The table lists the gap between filled and empty levels and maximum atomic spin moment of 9 point defects in crystals that contain calcium, calculated with PBEsol in GPAW.

| crystal | crystal structure | defect | gap between filled and empty levels (eV) | max. spin moment of an atom (μB) |
|---|---|---|---|---|
| CaCO3 | R-3c | 16.7% Al | 0.000 | 0.088 |
| CsCaH3 | cubic perovskite | Ca vacancy, cell of 39 atoms | 0.000 | 0.076 |
| SrCaTi2O6 | Cmcm | 25% Fe | 0.000 | 1.670 |
| CaBrF | P4/nmm | Br vacancy, cell of 23 atoms | 0.196 | 0.024 |
| K3Ca2SbO6 | Fddd | Ca vacancy, cell of 23 atoms | 0.000 | 0.181 |
| Ca3P2O8 | R-3m | 25% Si | 0.000 | 0.158 |
| Ca2AsCl | P3m1 | Cu-doped, +1.5% biaxial strain in the (0001) plane, cell of 36 atoms | 0.000 | 0.152 |
| CaCrF4 | I4/mcm | O-doped, cell of 24 atoms | 0.653 | 3.423 |
| CaF2 | fluorite | Ce-doped, cell of 24 atoms | 0.000 | 1.295 |

No crystal here exceeds O-doped CaCrF4 in maximum atomic spin moment, and none falls below the Br vacancy in CaBrF. Between gap between filled and empty levels and maximum atomic spin moment, the values in the table reveal no clear connection. The mean maximum atomic spin moment is 1.581 μB for the 3 crystals that contain fluorine and 0.388 μB for the others.